The table below lists the electron affinity, band gap and mean nearest-neighbour distance of 17 single layers, which we calculate with PBE in VASP.

| crystal | electron affinity (eV) | band gap (eV) | mean nearest-neighbour distance (Å) |
|---|---|---|---|
| TlF | 2.1 | 3.620 | 2.4784 |
| AlN | 2.4 | 2.904 | 1.8049 |
| SrBi2O4 | 1.9 | 2.784 | 2.1492 |
| BiI3 | 4.0 | 2.584 | 3.1196 |
| AlP | 3.0 | 2.329 | 2.2737 |
| ZnCdI4 | 4.0 | 2.221 | 2.9140 |
| IO3 | 6.2 | 1.930 | 1.8730 |
| B4P3N | 3.7 | 1.519 | 1.6497 |
| CuInS2 | 4.5 | 1.131 | 2.5129 |
| GeBiSbS4 | 4.9 | 1.014 | 2.5537 |
| ZrHf2PtS8 | 5.4 | 0.905 | 2.4856 |
| CuTe2Cl | 4.2 | 0.904 | 2.4465 |
| Sc4Se3O3 | 4.7 | 0.817 | 2.2488 |
| InCuTe2 | 4.1 | 0.639 | 2.8169 |
| TiBrN | 5.7 | 0.591 | 2.2137 |
| ScSbTe3 | 4.8 | 0.495 | 2.9414 |
| LiSbSe2 | 4.8 | 0.000 | 2.6806 |

The electron affinity ranges from 1.9 eV for SrBi2O4 to 6.2 eV for IO3. Crystals with a larger electron affinity mostly have a smaller band gap. Compare IO3 with InCuTe2: IO3 has the larger electron affinity, 6.2 eV against 4.1 eV, while its band gap of 1.930 eV is larger than the 0.639 eV of InCuTe2.